We run PBEsol calculations in ABINIT 10.8.3 on 6 crystals that contain hafnium and collect their minimum direct gaps in the table below. The structures we start from come out of an earlier relaxation with r2SCAN, not with the method used here. One column is not a calculated result: the mean atomic mass, which we read off the formula.

```
crystal,structure,minimum direct gap (eV),mean atomic mass (u)
ZrHf3O8,P-42m,4.5,63
ZrHf2O6,P-3m1,3.6,60
HfTeH2O6,R-3,3.0,40
Ba2HfTiO6,Fm-3m,2.4,60
Hf3TiO8,P2/m,2.4,59
Ba3HfSn2O9,P4/mmm,1.8,65
```

We find no clear link between mean atomic mass and minimum direct gap across this table. We cannot tell from calculations of this kind whether each crystal here can actually be made, and some are known only on paper.